UPET 0.3.1 was used to calculate the maximum zone-centre phonon frequency without LO shift, formation energy, minimum optical phonon frequency and density of 11 crystals of space group P4/mmm with PET-MAD-S 1.6, and the results were entered in the table.

| crystal | max. phonon at Γ, no LO shift (cm⁻¹) | formation energy (eV/atom) | min. optical phonon at Γ (cm⁻¹) | density (g/cm³) |
|---|---|---|---|---|
| ScP2S4I | 347 | -0.56 | -168.9 | 3.06 |
| Cs2CuBiCl6 | 232 | -1.48 | -104.0 | 4.18 |
| NaTlSn2I6 | 126 | -0.74 | -87.3 | 4.35 |
| Ca2SnPCl3 | 262 | -1.76 | -83.1 | 2.98 |
| Ba2NaTlI6 | 136 | -1.55 | -80.9 | 3.54 |
| Cs2AgAsBr6 | 168 | -1.24 | -79.0 | 4.66 |
| InAg2Au | 143 | -0.10 | 69.3 | 11.83 |
| NbPtMo2 | 236 | -0.15 | 80.2 | 12.42 |
| HfTi3C4 | 674 | -1.03 | 135.7 | 7.08 |
| Al2PtRu | 338 | -1.00 | 139.1 | 10.62 |
| TaSF2 | 535 | -2.21 | 150.9 | 5.39 |

A higher minimum optical phonon frequency mostly went together with a higher density. An exception was TaSF2: its minimum optical phonon frequency of 150.9 cm⁻¹ was higher than the 69.3 cm⁻¹ of InAg2Au, yet its density, 5.39 g/cm³, was lower than that of InAg2Au, 11.83 g/cm³. No crystal in the table exceeded NbPtMo2 in density, which came to 12.42 g/cm³, and none fell below Ca2SnPCl3, at 2.98 g/cm³. Taken separately, the 3 crystals that contain iodine averaged 3.65 g/cm³ in density, while the others averaged 7.39 g/cm³. A negative entry among the tabulated phonon frequencies marked an imaginary mode and meant that the structure was not stable in this form.